The table lists density, bulk modulus and longitudinal speed of sound for 7 crystals that contain niobium, calculated with SevenNet-l3i5 in SevenNet.

| crystal | structure | density (g/cm³) | bulk modulus (GPa) | longitudinal speed of sound (km/s) |
|---|---|---|---|---|
| TaNbN2 | Pmma | 11.53 | 325 | 6.84 |
| Ta3Nb4VN8 | Cm | 10.32 | 305 | 7.12 |
| Sc2TaNbRu4 | P4/mmm | 9.84 | 196 | 5.19 |
| Nb2AlCo7Mo3 | R3m | 9.01 | 248 | 6.21 |
| Nb2AlCN2 | I4mm | 6.67 | 273 | 7.97 |
| Sr3Nb2SnO9 | P4/mmm | 5.69 | 156 | 6.65 |
| YNbO4 | P2_1/c | 5.00 | 166 | 7.31 |

There is a general tendency for a higher density to go with a higher bulk modulus. The comparison of Sc2TaNbRu4 with Nb2AlCN2 runs against the tendency: the density of Sc2TaNbRu4 is higher (9.84 g/cm³ against 6.67 g/cm³), whereas its bulk modulus is lower (196 GPa against 273 GPa). The 3 crystals that contain tantalum have a mean density of 10.56 g/cm³, compared with 6.59 g/cm³ for the others. Of all the entries, TaNbN2 reaches the highest density and YNbO4 the lowest, with 11.53 g/cm³ and 5.00 g/cm³ respectively.